None of the numbers below were measured. The mean nearest-neighbour distance and surface energy of these 8 films with (010) faces were calculated with PET-OMAD-S in UPET.

| crystal | crystal structure | film | mean nearest-neighbour distance (Å) | surface energy (J/m²) |
|---|---|---|---|---|
| Si3Ge3SnC(010) | Cm | 3.8 Å | 2.18 | 0.980 |
| TiMo2S4(010) | C2/m | 6.3 Å | 2.34 | 1.101 |
| Al5SbAs3P(010) | Cm | 8.1 Å | 2.42 | 0.747 |
| AlGa2As3(010) | Imm2 | 12.1 Å | 2.44 | 0.632 |
| Ga4CdBi4S(010) | R3m | 6.6 Å | 2.62 | 0.335 |
| WMo(010) | Cmmm | 9.0 Å | 2.65 | 3.228 |
| TaAgW3(010) | Cm | 9.1 Å | 2.66 | 2.567 |
| Sc2GeTe3Se(010) | Imm2 | 11.6 Å | 2.71 | 0.283 |

Of all the crystals here, WMo(010) has the highest surface energy (3.228 J/m²) and Sc2GeTe3Se(010) the lowest (0.283 J/m²). In this table, surface energy and mean nearest-neighbour distance show no clear connection.